## Calculated lattice parameter c, band gap and Young's modulus of crystals with the rutile structure

The following table holds calculated lattice parameter c, band gap and Young's modulus for 13 crystals with the rutile structure. VASP was used with r2SCAN for all of them.

| crystal | c (Å) | band gap (eV) | Young's modulus (GPa) |
|---|---|---|---|
| SiO2 | 2.6730 | 6.482 | 550.1 |
| WO2 | 2.6840 | 0.000 | 410.6 |
| VO2 | 2.8362 | 0.000 | 315.9 |
| HfO2 | 3.2064 | 4.469 | 287.6 |
| IrO2 | 3.1783 | 0.000 | 280.9 |
| RuO2 | 3.1122 | 0.000 | 277.6 |
| SnO2 | 3.2079 | 1.732 | 258.8 |
| MgF2 | 3.0353 | 8.106 | 145.6 |
| NiF2 | 3.0627 | 2.991 | 115.1 |
| CoF2 | 3.1810 | 1.734 | 99.2 |
| FeF2 | 3.3302 | 1.222 | 94.5 |
| MgH2 | 2.9892 | 4.379 | 93.3 |
| MnF2 | 3.2947 | 3.013 | 79.5 |

The Young's modulus does not tell us much about the band gap here.